For 9 crystals of space group Cc that contain nitrogen the table gives lattice parameter c and volume per atom. The numbers were calculated with PBE, run in CP2K 2026.2. The mean atomic mass column comes from the formula alone, not from the calculations.

| crystal | c (Å) | volume per atom (Å³) | mean atomic mass (u) |
|---|---|---|---|
| LaPd3I2N2 | 5.959 | 24.533 | 92 |
| YPd3I2N2 | 5.949 | 23.334 | 86 |
| ZrSiN2O | 5.376 | 15.669 | 33 |
| TiSiN2O | 5.125 | 14.373 | 24 |
| Si2PbN4 | 5.929 | 12.223 | 46 |
| Ge2SiN4 | 5.849 | 11.066 | 33 |
| HfSi2N4 | 5.716 | 10.799 | 42 |
| Si2GeN4 | 5.727 | 10.380 | 26 |
| TiMoN2 | 5.572 | 10.004 | 43 |

Looking at lattice parameter c, the range runs from 5.125 Å for TiSiN2O up to 5.959 Å for LaPd3I2N2. On the whole, the crystals with a higher mean atomic mass are also the ones with a larger lattice parameter c. Compare TiMoN2 and Ge2SiN4. The mean atomic mass of TiMoN2 is higher (43 u against 33 u), but its lattice parameter c is smaller (5.572 Å against 5.849 Å).

Whether all of these crystals can be made is not something these calculations show. Some exist only on paper so far.